# The mean nearest-neighbour distance and density of crystals of three elements

The table lists 8 crystals of three elements. For each one it gives the mean nearest-neighbour distance and density. All values were calculated with r2SCAN in the unnamed code.

```
crystal          structure  mean nearest-neighbour distance (Å)  density (g/cm³)
NiPbC         half-Heusler                               2.4708            9.936
Si7SnC8                R3m                               1.8928            3.880
Ga2Ag9Sn             P-3m1                               2.8742            9.660
CoMoSi4             P4/mmm                               2.3433            5.287
HfSnO3    cubic perovskite                               2.2307            8.196
Co2NiPt5            I4/mmm                               2.6957           17.117
HfRhP         half-Heusler                               2.5682            9.944
Fe4SiGe3                R3                               2.3277            7.899
```

The mean nearest-neighbour distance ranges from 1.8928 Å for Si7SnC8 up to 2.8742 Å for Ga2Ag9Sn. Crystals with a larger mean nearest-neighbour distance mostly have a higher density as well. The rule is not strict, though. Not every crystal fits. Ga2Ag9Sn has a larger mean nearest-neighbour distance than HfRhP, 2.8742 Å against 2.5682 Å. Yet its density is lower, 9.660 g/cm³ against 9.944 g/cm³.